For 10 crystals of space group R-3c we computed the static permittivity and lattice parameter a with PBEsol in the unnamed code, and the results are collected in the table.

```json
[
  {"crystal": "InF3", "static relative permittivity": 6, "a (Å)": 5.41},
  {"crystal": "ScF3", "static relative permittivity": 8, "a (Å)": 5.68},
  {"crystal": "CaCO3", "static relative permittivity": 9, "a (Å)": 4.99},
  {"crystal": "In2C3N6", "static relative permittivity": 10, "a (Å)": 6.10},
  {"crystal": "ZnCO3", "static relative permittivity": 10, "a (Å)": 4.66},
  {"crystal": "Ga2C3N6", "static relative permittivity": 12, "a (Å)": 5.60},
  {"crystal": "Ga2O3", "static relative permittivity": 15, "a (Å)": 5.00},
  {"crystal": "Lu2S3", "static relative permittivity": 16, "a (Å)": 6.66},
  {"crystal": "SrSnO3", "static relative permittivity": 28, "a (Å)": 5.75},
  {"crystal": "YAlO3", "static relative permittivity": 61, "a (Å)": 5.26}
]
```

Knowing the static permittivity of a crystal in this table tells you little about its lattice parameter a. In the static permittivity column the two ends are YAlO3 and InF3: YAlO3 has the highest static permittivity with 61, and InF3 the lowest static permittivity with 6.